Table of work function, maximum atomic spin moment and density of states near the Fermi level for films that contain titanium

For 7 films that contain titanium, the table gives work function, maximum atomic spin moment and density of states near the Fermi level as calculated with r2SCAN in VASP. The structures were relaxed beforehand with PBEsol.

| crystal | crystal structure | film | work function (eV) | max. spin moment of an atom (μB) | DOS within 0.2 eV of the Fermi level (states/eV per atom) |
|---|---|---|---|---|---|
| Ti3Au4Hg2(001) | – | 13 Å, Hg at the surface | 4.472 | 0.61 | 0.49 |
| TiVO4(100) | P-42_1m | 4.6 Å | 5.550 | 0.94 | 0.25 |
| TiAu2(001) | I4/mmm | 4.2 Å | 4.829 | 1.17 | 0.78 |
| TiCoO3(0001) | R-3 | 4.6 Å | 5.499 | 2.53 | 0.42 |
| Ba2TiMnTeSe5(10-10) | – | 12 Å, Te at the surface | 4.218 | 3.16 | 0.27 |
| Zr2Ti2CrN5(010) | Immm | 8.7 Å | 2.742 | 3.31 | 0.31 |
| Ti8Mn4C3O3(110) | – | 7 Å, Mn at the surface | 3.231 | 3.70 | 0.51 |

In this table, work function and density of states near the Fermi level show no clear relation. TiAu2(001) has the highest density of states near the Fermi level, 0.78 states/eV per atom, and TiVO4(100) the lowest, 0.25 states/eV per atom.